Computed ionisation energy and minimum direct gap for films that contain scandium

Listed here are the ionisation energy and minimum direct gap of 11 films that contain scandium. Each value was computed with PBE in CP2K 2026.2. The geometries come from an earlier relaxation with PBEsol.

```
crystal           crystal structure    film  ionisation energy (eV)  minimum direct gap (eV)
Sc2Si2O7(110)                  C2/m  15.2 Å                     7.3                      4.1
ScAlO3(001)                    Pnma   4.9 Å                     6.3                      3.4
MgScGaO4(11-20)                 R3m   8.2 Å                     5.7                      3.0
ScInO3(001)                    C2/m  19.7 Å                     6.5                      2.9
Sc2GaN3(10-10)                P-3m1   5.4 Å                     5.2                      2.1
ScAl2InN4(11-20)               P3m1   6.6 Å                     4.8                      1.6
Sc3Al2N5(110)                I4/mmm   8.7 Å                     3.6                      0.9
LiScTe4(001)                 P2_1/c   7.0 Å                     4.8                      0.7
ScAlTeC(11-20)                  R3m  11.4 Å                     4.4                      0.7
ScIn2Cu3O6(010)                C2/m   9.8 Å                     4.3                      0.6
Sc4AlInN6(010)                 C2/m  14.1 Å                     3.4                      0.5
```

The minimum direct gap ranges from 0.5 eV for Sc4AlInN6(010) to 4.1 eV for Sc2Si2O7(110). Where the minimum direct gap is larger, the ionisation energy is mostly higher as well. Compare Sc3Al2N5(110) and LiScTe4(001). The minimum direct gap is larger for Sc3Al2N5(110) (0.9 eV) than for LiScTe4(001) (0.7 eV). The ionisation energy is lower for Sc3Al2N5(110) (3.6 eV) than for LiScTe4(001) (4.8 eV). Of these crystals, 5 contain oxygen. Their mean minimum direct gap is 2.8 eV, against 1.1 eV for the others.